### Results for crystals of the WC type: lattice parameter c, density and formation energy

Calculations with PET-OMAD-S in UPET 0.3.1 have given us the lattice parameter c, density and formation energy of 11 crystals of the WC type, which are set out in the table below. No calculation stands behind the mean atomic mass, which we obtained from the formula of each crystal.

| crystal | c (Å) | density (g/cm³) | formation energy (eV/atom) | mean atomic mass (u) |
|---|---|---|---|---|
| AuPt | 4.799 | 20.366 | 0.0538 | 196 |
| PdIr | 4.461 | 17.366 | 0.1545 | 149 |
| IrMo | 4.432 | 16.402 | −0.1932 | 144 |
| OsMo | 4.451 | 16.323 | 0.0726 | 143 |
| CuAu | 4.284 | 14.896 | 0.0222 | 130 |
| TaAl | 4.558 | 10.313 | −0.1791 | 104 |
| RuMo | 4.381 | 11.450 | 0.0646 | 99 |
| WC | 2.830 | 15.764 | −0.2364 | 98 |
| YNb | 5.162 | 6.690 | 0.4834 | 91 |
| SnP | 3.565 | 5.827 | 0.0986 | 75 |
| MgZn | 4.405 | 4.199 | 0.0055 | 45 |

The highest density in the table belongs to AuPt (20.366 g/cm³), and the lowest to MgZn (4.199 g/cm³). The table suggests that a higher mean atomic mass goes, more often than not, with a higher density. Against this trend, TaAl combines a higher mean atomic mass than WC (104 u versus 98 u) with a density that is lower (10.313 g/cm³ versus 15.764 g/cm³). Although the atoms of TaAl are heavier, it is the less dense of the two because they take up more room, with a volume per atom of 16.74 Å³ against 10.32 Å³ for WC. Since density is the mean atomic mass divided by the volume per atom, the larger volume accounts for the result.